## Computed band gap, ionisation energy and electron affinity, films that contain oxygen

For 13 films that contain oxygen, the band gap, ionisation energy and electron affinity below were calculated with PBEsol in VASP. The geometries come from an earlier relaxation with another method, PBE.

| crystal | crystal structure | film | band gap (eV) | ionisation energy (eV) | electron affinity (eV) |
|---|---|---|---|---|---|
| Mg3Zn4Cd2O9(010) | – | 15 Å, Cd at the surface | 0.84 | 5.390 | 4.6 |
| Lu2Si3N4O3(100) | P-42_1m | 3.8 Å | 2.43 | 5.306 | 2.9 |
| ScNbO4(001) | I4_1/a | 8.0 Å | 3.27 | 7.627 | 4.4 |
| MgTi2O5(001) | Cmcm | 15.2 Å | 2.10 | 6.159 | 4.1 |
| SnO2(0001) | P3_221 | 6.4 Å | 1.40 | 8.048 | 6.6 |
| ZnO(11-20) | wurtzite | 9.9 Å | 1.18 | 6.161 | 5.0 |
| NbBO4(110) | I4_1/amd | 4.4 Å | 2.38 | 7.838 | 5.5 |
| HfSiO4(110) | F-43m | 11.7 Å | 0.85 | 5.530 | 4.7 |
| Mg2Ti3O8(100) | C2/m | 9.7 Å | 3.05 | 6.155 | 3.1 |
| NbNO(110) | I4_1md | 9.7 Å | 1.64 | 6.335 | 4.7 |
| SiGeN2O(010) | Cc | 8.5 Å | 2.22 | 6.609 | 4.4 |
| LiTaO3(0001) | R-3 | 19.3 Å | 4.42 | 6.763 | 2.3 |
| AlGaO3(100) | C2/m | 20.9 Å | 2.67 | 6.991 | 4.3 |

Crystals with a larger electron affinity mostly have a smaller band gap. NbBO4(110) breaks this tendency: its electron affinity is larger than that of Mg3Zn4Cd2O9(010) (5.5 eV against 4.6 eV), yet its band gap is larger (2.38 eV against 0.84 eV). Compare ScNbO4(001) with Lu2Si3N4O3(100) as well. The electron affinity of ScNbO4(001) is larger (4.4 eV versus 2.9 eV), while its band gap is larger (3.27 eV versus 2.43 eV), which is another exception. Of these, LiTaO3(0001) has the largest band gap (4.42 eV) and Mg3Zn4Cd2O9(010) the smallest band gap (0.84 eV).